Here we give calculated ionisation energy, minimum direct gap and electron affinity for 13 films with (100) faces. All values come from LDA runs in GPAW. Prior to these calculations, each structure was relaxed using PBEsol.

| crystal | crystal structure | film | ionisation energy (eV) | minimum direct gap (eV) | electron affinity (eV) |
|---|---|---|---|---|---|
| SnO2(100) | P4_2/mnm | 9.5 Å | 8.151 | 1.4 | 6.76 |
| SnSiO4(100) | Pmn2_1 | 5.9 Å | 7.603 | 1.3 | 6.35 |
| SiGeO4(100) | Pmn2_1 | 8.3 Å | 7.167 | 1.1 | 6.09 |
| GaNO4(100) | I-4 | 9.1 Å | 7.992 | 3.2 | 4.92 |
| Al2GaP2N(100) | Imm2 | 7.2 Å | 5.411 | 0.6 | 4.81 |
| Al5As2P3(100) | Imm2 | 7.9 Å | 5.666 | 1.3 | 4.40 |
| Ga2InP3(100) | I-4m2 | 7.9 Å | 5.399 | 1.4 | 4.39 |
| CdPbS2(100) | Pmn2_1 | 3.9 Å | 5.452 | 1.3 | 4.20 |
| In3Sb2As(100) | I-4m2 | 4.5 Å | 4.985 | 0.8 | 4.19 |
| LiSbBr2F2(100) | Pmn2_1 | 5.9 Å | 6.277 | 2.3 | 4.06 |
| Si3GeSn2(100) | I-4m2 | 8.3 Å, H-capped | 4.494 | 0.9 | 3.64 |
| MgH2(100) | rutile | 20.1 Å | 6.113 | 3.3 | 3.20 |
| KNa2H3S3(100) | – | 11 Å, K at the surface | 4.048 | 2.7 | 1.33 |

On the whole, entries whose ionisation energy is higher also show a larger electron affinity. LiSbBr2F2(100) runs against this trend: its ionisation energy is higher than that of Al2GaP2N(100) (6.277 eV against 5.411 eV), yet its electron affinity, at 4.06 eV, is smaller than the 4.81 eV of Al2GaP2N(100). Mean electron affinity: 6.03 eV for the 4 crystals that contain oxygen, 3.80 eV for the others.